For 9 crystals of three elements, the band gaps given below were computed with VASP at the G0W0@PBE level. The geometries used here were obtained from an earlier relaxation with PBEsol. The mean atomic mass requires no calculation and is obtained from the chemical formula.

```
crystal   structure  band gap (eV)  mean atomic mass (u)
BeWO4         F-43m            7.2                 42.81
K2PdBr4      P4/mmm            3.3                 72.03
AlIn2N3        Immm            1.7                 49.77
Ca3AsI3       Pm-3m            2.5                 82.27
Ga2InN3       I-4m2            1.4                 49.38
SrCa3Se4      Pm-3m            3.5                 65.47
Al3P2N        I-4m2            1.7                 26.15
SrTiO3         P4mm            3.4                 36.70
CaMgCl4      P4/mmm            5.6                 34.36
```

The largest band gap in the table, 7.2 eV, belongs to BeWO4, and the smallest, 1.4 eV, to Ga2InN3. Within this table, no clear relation between the band gap and the mean atomic mass is apparent. Averaged over the 3 crystals that contain nitrogen, the band gap is 1.6 eV. The other crystals average 4.2 eV.